For this exercise we take 6 crystals of space group P3m1 and tabulate their density, c-axis lattice thermal conductivity at 300 K and mean nearest-neighbour distance. Every value was calculated with PET-OMat-S, using UPET 0.3.1.

| crystal | density (g/cm³) | c-axis lattice thermal conductivity at 300 K (W/(m K)) | mean nearest-neighbour distance (Å) |
|---|---|---|---|
| Al3Ga2InAs6 | 4.42 | 12 | 2.5020 |
| Al3Ga2InP6 | 3.32 | 19 | 2.3997 |
| SiGe2C3 | 5.00 | 113 | 1.9372 |
| Al3Ga2InSb6 | 4.73 | 9 | 2.7147 |
| GaAl3As4 | 3.96 | 28 | 2.4818 |
| Al3Ga2InN6 | 4.90 | 49 | 1.9401 |

Crystals with a larger mean nearest-neighbour distance tend, on the whole, to have a lower c-axis lattice thermal conductivity at 300 K. Compare GaAl3As4 with Al3Ga2InP6. The mean nearest-neighbour distance of GaAl3As4 is larger (2.4818 Å against 2.3997 Å), while its c-axis lattice thermal conductivity at 300 K is higher (28 W/(m K) against 19 W/(m K)). The mean nearest-neighbour distance hardly distinguishes SiGe2C3 (1.9372 Å) from Al3Ga2InN6 (1.9401 Å), yet their c-axis lattice thermal conductivities at 300 K differ markedly, at 113 W/(m K) and 49 W/(m K). Looking down the c-axis lattice thermal conductivity at 300 K column, the values run from 9 W/(m K) for Al3Ga2InSb6 up to 113 W/(m K) for SiGe2C3.